Values of electronic permittivity, minimum direct gap, effective hole mass and effective electron mass for crystals of three elements

Listed are 14 crystals of three elements with their electronic permittivity, minimum direct gap, effective hole mass and effective electron mass, each calculated with AK13 in VASP 6.6.1. All structures used here had previously been relaxed with r2SCAN.

| crystal | electronic relative permittivity | minimum direct gap (eV) | hole mass (mₑ) | electron mass (mₑ) |
|---|---|---|---|---|
| Ca2MgO3 (P-3m1) | 3.3 | 5.835 | 1.2 | 0.89 |
| Ca2ZnO3 (P-3m1) | 3.8 | 4.540 | 1.1 | 0.59 |
| ScSbO4 (Cmmm) | 4.0 | 2.591 | 2.1 | 0.45 |
| CaAl2C2 (P-3m1) | 7.7 | 2.486 | 0.5 | 0.44 |
| Al2TeSe4 (I4/m) | 6.7 | 2.361 | 1.6 | 0.84 |
| ScPO4 (Cmmm) | 4.1 | 2.200 | 2.4 | 0.67 |
| SrAl2C2 (P-3m1) | 8.0 | 2.085 | 0.5 | 0.40 |
| ZrIrSb (half-Heusler) | 15.3 | 2.022 | 0.4 | 0.43 |
| ScAsO4 (Cmmm) | 4.3 | 1.865 | 2.3 | 0.44 |
| TiIrSb (half-Heusler) | 16.8 | 1.863 | 0.6 | 0.69 |
| NbRuAs (half-Heusler) | 21.2 | 1.756 | 0.7 | 0.31 |
| NbRuP (half-Heusler) | 20.5 | 1.710 | 0.6 | 0.30 |
| NbRuBi (half-Heusler) | 24.2 | 1.579 | 0.7 | 0.32 |
| CsBe4P3 (P4/mmm) | 6.7 | 1.351 | 0.4 | 0.33 |

Crystals with a higher electronic permittivity tend to have a smaller minimum direct gap. The tendency does not hold for TiIrSb and CsBe4P3: the electronic permittivity of TiIrSb is higher (16.8 against 6.7), but its minimum direct gap, 1.863 eV, is larger than that of CsBe4P3, 1.351 eV. Moving one element down its group, as in ScPO4 4.1, ScAsO4 4.3, ScSbO4 4.0, gives no steady trend in the electronic permittivity.